Listed below are 7 crystals with the rock-salt structure together with their shear modulus, lattice parameter a and elastic constant C12. These quantities were computed at the PBEsol level, and the unnamed code was used for all calculations.

```
crystal  shear modulus (GPa)  a (Å)  C12 (GPa)
ThSe                    28.9   5.87      23.81
SnTe                    30.9   6.29       2.02
YSb                     36.9   6.12      17.16
MgS                     54.8   5.18      40.91
ScS                     58.6   5.15      31.34
ZrS                     62.4   5.17      46.18
PaN                     95.4   4.91     128.67
```

A tendency for the elastic constant C12 to be lower in crystals whose lattice parameter a is larger can be seen in the table. This tendency does not hold for MgS and ScS. Although MgS has the larger lattice parameter a of the two (5.18 Å against 5.15 Å), its elastic constant C12, 40.91 GPa, is higher than that of ScS, 31.34 GPa. Of all entries, PaN shows the highest elastic constant C12 (128.67 GPa) and SnTe the lowest (2.02 GPa).